## Crystals that contain oxygen: formation energy, band gap and volume per atom

Here are formation energy, band gap and volume per atom for 15 crystals that contain oxygen. All values come from PBEsol calculations run in VASP 6.6.1.

```json
[
  {"crystal": "La2Ti3NiO10", "structure": "I-4m2", "formation energy (eV/atom)": -3.00, "band gap (eV)": 0.00, "volume per atom (Å³)": 11.559},
  {"crystal": "BaCu2Bi2O8", "structure": "R-3", "formation energy (eV/atom)": -0.97, "band gap (eV)": 0.00, "volume per atom (Å³)": 14.447},
  {"crystal": "Ba4TiNbSn2O12", "structure": "I4/mmm", "formation energy (eV/atom)": -2.71, "band gap (eV)": 0.00, "volume per atom (Å³)": 13.812},
  {"crystal": "Co2PtPbO4", "structure": "P2/m", "formation energy (eV/atom)": -0.93, "band gap (eV)": 0.00, "volume per atom (Å³)": 11.284},
  {"crystal": "NbSnPb2O6", "structure": "P4mm", "formation energy (eV/atom)": -1.79, "band gap (eV)": 0.00, "volume per atom (Å³)": 14.485},
  {"crystal": "Pd2PbO3", "structure": "Cmmm", "formation energy (eV/atom)": -0.50, "band gap (eV)": 0.00, "volume per atom (Å³)": 14.560},
  {"crystal": "NbAg2OsO6", "structure": "R-3", "formation energy (eV/atom)": -1.29, "band gap (eV)": 0.00, "volume per atom (Å³)": 11.566},
  {"crystal": "SrHfRu2O6", "structure": "Fm-3m", "formation energy (eV/atom)": -1.45, "band gap (eV)": 0.00, "volume per atom (Å³)": 11.559},
  {"crystal": "MgCd3O4", "structure": "Pmmm", "formation energy (eV/atom)": -1.46, "band gap (eV)": 0.00, "volume per atom (Å³)": 12.252},
  {"crystal": "Li2VO2", "structure": "C2/m", "formation energy (eV/atom)": -1.80, "band gap (eV)": 0.44, "volume per atom (Å³)": 8.451},
  {"crystal": "La2SeSO2", "structure": "Cmc2_1", "formation energy (eV/atom)": -2.69, "band gap (eV)": 0.85, "volume per atom (Å³)": 19.534},
  {"crystal": "LiCuO", "structure": "I4/mmm", "formation energy (eV/atom)": -1.23, "band gap (eV)": 1.30, "volume per atom (Å³)": 11.203},
  {"crystal": "Sr2PtSeO6", "structure": "C2/m", "formation energy (eV/atom)": -1.65, "band gap (eV)": 2.00, "volume per atom (Å³)": 14.835},
  {"crystal": "GdAlO3", "structure": "C2/m", "formation energy (eV/atom)": -3.31, "band gap (eV)": 2.98, "volume per atom (Å³)": 12.889},
  {"crystal": "SiCO4", "structure": "C2", "formation energy (eV/atom)": -1.96, "band gap (eV)": 4.69, "volume per atom (Å³)": 13.474}
]
```

Knowing the formation energy here doesn't tell you much about the volume per atom. The volume per atom of La2SeSO2 is largest in the table at 19.534 Å³, while that of Li2VO2 is smallest at 8.451 Å³.

With PBEsol, calculated band gaps usually come out smaller than the measured values. Calculations of this kind don't show whether all of these crystals can be made, and some exist only on paper.